For 11 crystals that contain bromine, the densities of states near the Fermi level were calculated with PBE in FLEUR and are given below. Mean atomic masses are taken from the chemical formula, not calculated.

| crystal | mean atomic mass (u) | DOS within 0.2 eV of the Fermi level (states/eV per atom) |
|---|---|---|
| ScV2BrN2 (P-6m2) | 42 | 0.759 |
| MgCuPBr (Pmm2) | 50 | 0.299 |
| Ni2BrN (P3m1) | 53 | 0.991 |
| Sc2PBr3 (P4/mmm) | 60 | 0.364 |
| Mg2BiBr (R-3m) | 84 | 0.138 |
| GaIn3Br3 (Pm-3m) | 93 | 0.288 |
| Cd2AsBr (R-3m) | 95 | 0.216 |
| Au3BrCl2 (Immm) | 124 | 0.349 |
| GaBi3Br3 (Pm-3m) | 134 | 0.431 |
| ZnHgBiBr (P3m1) | 139 | 0.190 |
| Ta4AsBr (P4mm) | 146 | 0.675 |

- In the table, Mg2BiBr has the lowest density of states near the Fermi level, 0.138 states/eV per atom, and Ni2BrN the highest, 0.991 states/eV per atom.
- The mean atomic mass does not follow the density of states near the Fermi level in any clear way.
- Of the entries, 3 contain bismuth. Their mean density of states near the Fermi level is 0.253 states/eV per atom, compared with 0.493 states/eV per atom for the remainder.